## Surface energy, density of states near the Fermi level, work function and mean nearest-neighbour distance calculated for films with (111) faces

The table lists the surface energy, density of states near the Fermi level, work function and mean nearest-neighbour distance of 12 films with (111) faces, calculated with PBEsol in VASP 6.6.1.

| crystal | crystal structure | film | surface energy (J/m²) | DOS within 0.2 eV of the Fermi level (states/eV per atom) | work function (eV) | mean nearest-neighbour distance (Å) |
|---|---|---|---|---|---|---|
| CoSi2(111) | fluorite | 6.1 Å | 1.653 | 0.5 | 5.206 | 2.2785 |
| Ru2P(111) | antifluorite | 9.5 Å | 2.095 | 1.3 | 4.839 | 2.3557 |
| Fe3Ni(111) | Cu3Au type | 4.1 Å | 2.518 | 1.1 | 4.963 | 2.4567 |
| PtRu3(111) | Cu3Au type | 8.8 Å | 2.617 | 1.3 | 5.295 | 2.6044 |
| La2MnGa6(111) | Fm-3m | 5.1 Å | 1.260 | 0.7 | 3.409 | 2.6134 |
| FePd3(111) | Cu3Au type | 6.6 Å | 1.773 | 0.9 | 5.121 | 2.6456 |
| ScPd3(111) | Cu3Au type | 4.6 Å | 1.700 | 0.6 | 4.567 | 2.6650 |
| Al3Rh(111) | Cu3Au type | 4.4 Å | 1.029 | 0.4 | 4.743 | 2.6754 |
| PtSn2(111) | fluorite | 14.9 Å | 0.659 | 0.5 | 4.127 | 2.7635 |
| CdPt3(111) | Cu3Au type | 11.5 Å | 1.461 | 1.0 | 5.126 | 2.7800 |
| HfAl3(111) | Cu3Au type | 16.4 Å | 1.168 | 0.4 | 4.428 | 2.8252 |
| MgAg3(111) | Cu3Au type | 7.1 Å | 0.996 | 0.4 | 4.270 | 2.8714 |

The surface energy ranges from 0.659 J/m² for PtSn2(111) to 2.617 J/m² for PtRu3(111). The density of states near the Fermi level and the surface energy tend to rise together: a higher density of states near the Fermi level usually comes with a higher surface energy. PtSn2(111) does not follow this tendency: its density of states near the Fermi level is higher than that of HfAl3(111) (0.5 states/eV per atom compared with 0.4 states/eV per atom), yet its surface energy is lower (0.659 J/m² compared with 1.168 J/m²).